The table below gives the volume per atom, density and density of states near the Fermi level of 13 crystals that contain cobalt, all calculated with PBE in the unnamed code.

```
crystal	volume per atom (Å³)	density (g/cm³)	DOS within 0.2 eV of the Fermi level (states/eV per atom)
CoNiSi2 (P2_1)	11.13	6.483	0.42
MnFe2Co (Imm2)	11.40	8.214	0.98
FeCo3Ni3Pt (P-4m2)	11.68	10.726	1.02
VCoSi2 (Pmmm)	11.81	5.836	0.89
GaFe2Co (P4/mmm)	12.03	8.296	0.73
Co4GeSn (P-6m2)	12.80	9.232	1.43
Co2NiSi6 (P-3m1)	12.94	4.921	0.24
CoNi2Si6 (Immm)	13.09	4.861	0.16
Co3Cu3Sn2 (R-3m)	13.79	9.104	0.62
CoIrSi4 (P4/mmm)	14.17	7.100	0.35
Ti3CoPd2Ge3 (Amm2)	15.17	7.703	0.78
TiGa5Co (P4/mmm)	15.46	6.986	0.42
CoCuSbP (P3m1)	16.02	7.133	0.54
```

Of all the crystals here, Co4GeSn has the highest density of states near the Fermi level (1.43 states/eV per atom) and CoNi2Si6 the lowest (0.16 states/eV per atom). Broadly, the higher the density of states near the Fermi level, the higher the density, though the rule is not strict. The trend breaks down for VCoSi2 and CoCuSbP. Although VCoSi2 has the higher density of states near the Fermi level of the two (0.89 states/eV per atom and 0.54 states/eV per atom), its density is lower than that of CoCuSbP (5.836 g/cm³ and 7.133 g/cm³). Split the table into the 5 crystals that contain silicon and the rest, and the mean density of states near the Fermi level is 0.41 states/eV per atom in the first group and 0.81 states/eV per atom in the second.